Here we look at 10 crystals that contain titanium. Their formation energy, density and mean nearest-neighbour distance were calculated with PBE, using VASP, and are given in the table.

| crystal | formation energy (eV/atom) | density (g/cm³) | mean nearest-neighbour distance (Å) |
|---|---|---|---|
| BaTiO3 (R3m) | -3.10 | 5.7 | 2.0577 |
| TiCrCN (Pmmm) | -0.73 | 5.5 | 2.0881 |
| HfTiSi8C10 (Cm) | -0.17 | 4.2 | 1.9097 |
| BaTiSnPbO6 (Imm2) | -2.24 | 6.7 | 2.0644 |
| TiFeO3 (R3c) | -2.20 | 4.8 | 1.9330 |
| TiTaNbNi9 (P4mm) | -0.27 | 9.6 | 2.5731 |
| ZrHfTi2Re8 (P3m1) | -0.30 | 15.2 | 2.7121 |
| Zr2HfTiN4 (P4mm) | -1.72 | 8.4 | 2.1956 |
| Ba2TiSnO6 (Pmm2) | -2.63 | 6.3 | 2.1547 |
| ZrTi2TaVN5 (Imm2) | -1.40 | 7.9 | 2.1400 |

Crystals with a larger mean nearest-neighbour distance mostly also have a higher density. TiCrCN and BaTiO3 depart from this pattern. The mean nearest-neighbour distance is larger for TiCrCN (2.0881 Å) than for BaTiO3 (2.0577 Å), yet the density of TiCrCN, at 5.5 g/cm³, is lower than the 5.7 g/cm³ found for BaTiO3. ZrHfTi2Re8 comes out with the largest mean nearest-neighbour distance in the table, 2.7121 Å, while HfTiSi8C10 has the smallest, 1.9097 Å.